I calculated the density of states near the Fermi level, elastic constant C13 and elastic constant C12 of 6 crystals that contain calcium with r2SCAN in the unnamed plane-wave code, and the results are in the table below.

\begin{tabular}{lrrr}
\hline
crystal & DOS within 0.2 eV of the Fermi level (states/eV per atom) & C13 (GPa) & C12 (GPa) \\
\hline
CaCoNiSn2 (I-4m2) & 0.50 & 58.96 & 34 \\
CaCoNiGe2 (I-4m2) & 0.44 & 67.84 & 35 \\
Ca2Ti2O5 (P4/mmm) & 0.29 & 71.93 & 169 \\
CaMgTi2P4 (P4/mmm) & 0.27 & 39.68 & 37 \\
CaCuO2 (P4/mmm) & 0.17 & 34.24 & 161 \\
CaCdO2 (P4/mmm) & 0.06 & 0.61 & 177 \\
\hline
\end{tabular}

CaCoNiSn2 has the highest density of states near the Fermi level in the table, 0.50 states/eV per atom, and CaCdO2 the lowest, 0.06 states/eV per atom. There is a general tendency for the elastic constant C12 to fall as the density of states near the Fermi level rises, though not in every case.

Ca2Ti2O5 and CaMgTi2P4 go against this. The density of states near the Fermi level of Ca2Ti2O5 is higher (0.29 states/eV per atom against 0.27 states/eV per atom), but its elastic constant C12 is higher than that of CaMgTi2P4 (169 GPa against 37 GPa). On average, the density of states near the Fermi level is 0.17 states/eV per atom for the 3 crystals that contain oxygen and 0.40 states/eV per atom for the remaining ones.